This table holds calculated Young's modulus and elastic constant C33 for 14 crystals of space group P4/mmm. The calculations used PET-OMAD-S as implemented in UPET 0.3.1.

| crystal | Young's modulus (GPa) | C33 (GPa) |
|---|---|---|
| Cs2ScCuBr6 | 30 | 17.39 |
| CsAg4Se3 | 27 | 40.16 |
| Li2AlPb | 47 | 52.76 |
| NaYBi6 | 38 | 62.42 |
| Mg2CdSbCl3 | 67 | 108.39 |
| Ga2TeS | 70 | 113.12 |
| Sn2SeS | 57 | 130.83 |
| YPbPS | 94 | 152.37 |
| NaLiAl2Se4 | 86 | 154.40 |
| Sc6CdB2Sb | 135 | 176.50 |
| TiTaAl5Mo | 170 | 185.17 |
| Mg3ZnO4 | 278 | 290.88 |
| Al5GaN6 | 478 | 413.81 |
| CoRuSi2 | 259 | 430.23 |

Where the elastic constant C33 is higher, the Young's modulus is usually higher too. One case against the trend: for CsAg4Se3 the elastic constant C33 is 40.16 GPa and the Young's modulus is 27 GPa, for Cs2ScCuBr6 the elastic constant C33 is 17.39 GPa and the Young's modulus is 30 GPa. The higher elastic constant C33 here comes with the lower Young's modulus. Cs2ScCuBr6 sits at the bottom in elastic constant C33 with 17.39 GPa. CoRuSi2 sits at the top with 430.23 GPa.